Density, static permittivity and volume per atom of crystals that contain lithium

Listed here are 6 crystals that contain lithium with their density, static permittivity and volume per atom. The values come from calculations with PBEsol, run in ABINIT.

```
crystal                    density (g/cm³)  static relative permittivity  volume per atom (Å³)
LiSrH3 (cubic perovskite)            3.067                          14.6                 10.57
BaLiH3 (cubic perovskite)            3.972                          13.9                 12.32
LiAlH4 (P-43m)                       0.976                          12.4                 10.76
LiBr (rock salt)                     3.643                          12.6                 19.79
CaLiH3 (cubic perovskite)            1.816                          22.7                  9.15
LiH (rock salt)                      0.837                          14.2                  7.88
```

In most cases, a crystal whose volume per atom is larger has a lower static permittivity. Compared with LiH, LiSrH3 has a larger volume per atom, 10.57 Å³ against 7.88 Å³. Even so, its static permittivity of 14.6 is higher than that of LiH, 14.2. Of the crystals listed, CaLiH3 has the highest static permittivity, 22.7, and LiAlH4 the lowest, 12.4.